Crystals that contain niobium compared by minimum optical phonon frequency, shear modulus and density of states at the Fermi level

With PBE in the unnamed code, we calculate the minimum optical phonon frequency, shear modulus and density of states at the Fermi level of 6 crystals that contain niobium and list them below. The formula fixes the mean atomic mass, so no calculation enters it.

```
crystal	min. optical phonon at Γ (cm⁻¹)	mean atomic mass (u)	shear modulus (GPa)	DOS at the Fermi level (states/eV per atom)
Nb2S5 (C2/m)	-110.83	49.4	12	0.025
Nb2S5 (I4/mmm)	-48.33	49.4	18	0.450
NbNiMo2 (Heusler)	100.29	85.9	42	1.716
NbMn (Cmmm)	190.79	73.9	66	1.172
NbW (Cmmm)	163.10	138.4	78	0.616
Hf3NbC4 (Pm-3m)	155.08	84.6	194	0.208
```

We find the highest minimum optical phonon frequency for NbMn, at 190.79 cm⁻¹, and the lowest minimum optical phonon frequency for Nb2S5 (C2/m), at -110.83 cm⁻¹. Crystals with a higher shear modulus mostly have a higher minimum optical phonon frequency as well. Compare Hf3NbC4 and NbMn. The shear modulus of Hf3NbC4 is higher, 194 GPa against 66 GPa, but its minimum optical phonon frequency is lower: 155.08 cm⁻¹ against 190.79 cm⁻¹.

Read the negative entries in the table as imaginary frequencies. Wherever one appears, the structure is unstable as given.